The table lists the distance to the site's neighbours, density of states near the Fermi level and change in volume per atom of 9 point defects in crystals that contain titanium, calculated with PBEsol in VASP.

```
crystal	crystal structure	defect	mean distance to neighbours (Å)	DOS within 0.4 eV of the Fermi level (states/eV per atom)	change in volume (%)
Ti4C3N	Pm-3m	O-doped, cell of 32 atoms	2.186	0.255	0.108
ZrTiInC	P-6m2	25% V	2.083	0.419	-1.389
TiNbSi4	Amm2	25% Ge	2.617	0.424	3.077
Ti4WC5	R-3m	25% Ag	2.268	0.446	3.305
Zr2HfTi2N5	R3m	6.67% S	2.438	0.369	3.452
Hf3TiAl2C2	P3m1	Nb-doped, cell of 32 atoms	2.169	0.337	0.134
HfTi2N3	P-3m1	16.7% Se	2.685	0.430	11.219
ZrTiNO	R3m	14.3% Nb	2.246	0.393	0.650
TiPdSi2	P4/mmm	25% Ga	2.718	0.498	0.758
```

Crystals with a larger change in volume per atom generally have a larger distance to the site's neighbours as well, though not without exception. Zr2HfTi2N5 with 6.67% S does not follow this pattern: its change in volume per atom is larger than that of TiPdSi2 with 25% Ga (3.452 % against 0.758 %), yet its distance to the site's neighbours is smaller (2.438 Å against 2.718 Å). Of the crystals listed, TiPdSi2 with 25% Ga has the largest distance to the site's neighbours (2.718 Å) and ZrTiInC with 25% V the smallest (2.083 Å).